The table lists the net spin moment per atom and density of 8 crystals of space group Immm, calculated with PBE in VASP 6.6.1. Values of the mean atomic mass follow from the composition and were not obtained from the calculations.

| crystal | net moment per atom (μB) | density (g/cm³) | mean atomic mass (u) |
|---|---|---|---|
| Co3Ir2 | 0.95 | 14.919 | 112.2 |
| Fe3Ni2 | 1.80 | 8.280 | 57.0 |
| Nb2CrN3 | 0.43 | 7.579 | 46.6 |
| ZrTi2RuO8 | 0.17 | 5.082 | 34.7 |
| CrMoB4 | 0.27 | 6.328 | 31.9 |
| Ti2NbVO8 | 0.17 | 4.661 | 30.6 |
| MgMn3F8 | 0.42 | 3.645 | 28.4 |
| Ti3VO8 | 0.08 | 4.244 | 26.9 |

Of all crystals in the table, Co3Ir2 has the highest density, at 14.919 g/cm³. MgMn3F8 has the lowest, at 3.645 g/cm³. The density and the mean atomic mass tend to increase together: crystals with a higher density mostly have a higher mean atomic mass. CrMoB4 has a higher density than ZrTi2RuO8 (6.328 g/cm³ against 5.082 g/cm³), but its mean atomic mass is lower (31.9 u against 34.7 u). ZrTi2RuO8 has heavier atoms than CrMoB4, yet it has the lower density. The explanation is the volume per atom, which is 11.327 Å³ for ZrTi2RuO8 and 8.362 Å³ for CrMoB4. The 3 crystals that contain oxygen have a mean density of 4.662 g/cm³. For the others, the mean is 8.150 g/cm³.